Point defects in crystals that contain silicon compared by outward shift of the neighbours and defect formation energy

The table collects PET-OMAD-S results from UPET for the outward shift of the neighbours and defect formation energy of 12 point defects in crystals that contain silicon.

<table>
<tr><th>crystal</th><th>crystal structure</th><th>defect</th><th>mean outward shift of neighbours (Å)</th><th>defect formation energy (eV)</th></tr>
<tr><td>SiC</td><td>P6_3mc</td><td>Si vacancy (site 2 of 3), cell of 47 atoms</td><td>0.206</td><td>7.11</td></tr>
<tr><td>SiGe</td><td>Imm2</td><td>Ge vacancy, +1.2% biaxial strain in the (110) plane, cell of 31 atoms</td><td>−0.398</td><td>3.28</td></tr>
<tr><td>SiGe7</td><td>Pmm2</td><td>Ge vacancy (site 4 of 5), +3% biaxial strain in the (100) plane, cell of 31 atoms</td><td>−0.366</td><td>2.92</td></tr>
<tr><td>LiRh2Si2</td><td>P4/mbm</td><td>Rh vacancy, cell of 29 atoms</td><td>−0.019</td><td>2.46</td></tr>
<tr><td>Si3Ge7</td><td>R3m</td><td>Ge vacancy (site 6 of 7), cell of 29 atoms</td><td>−0.434</td><td>2.39</td></tr>
<tr><td>HfSi</td><td>Pnma</td><td>Si vacancy, cell of 31 atoms</td><td>−0.026</td><td>2.25</td></tr>
<tr><td>LaAlSi</td><td>I4_1md</td><td>La-on-Al antisite, cell of 30 atoms</td><td>0.151</td><td>1.01</td></tr>
<tr><td>TiTaSiC3</td><td>Imm2</td><td>Ta-on-Ti antisite, cell of 30 atoms</td><td>0.015</td><td>0.59</td></tr>
<tr><td>SiGe2Sn</td><td>Cm</td><td>Sn-on-Ge antisite (site 2 of 4), cell of 32 atoms</td><td>0.133</td><td>0.28</td></tr>
<tr><td>V3Si</td><td>Pm-3n</td><td>V-on-Si antisite, cell of 32 atoms</td><td>0.006</td><td>0.10</td></tr>
<tr><td>Si2Ge</td><td>Cm</td><td>Si-on-Ge antisite (site 3 of 4), cell of 36 atoms</td><td>−0.034</td><td>−0.05</td></tr>
<tr><td>HfTiSi4</td><td>F222</td><td>Ti-on-Hf antisite, cell of 36 atoms</td><td>−0.055</td><td>−0.28</td></tr>
</table>

Knowing the defect formation energy of a crystal here says little about its outward shift of the neighbours. The outward shift of the neighbours ranges from −0.434 Å for the Ge vacancy in Si3Ge7 to 0.206 Å for the Si vacancy in SiC. For the 5 crystals that contain germanium, we find a mean outward shift of the neighbours of −0.220 Å. The remaining crystals average 0.040 Å. The defect energies describe neutral defects, with atoms exchanged with the pure elements.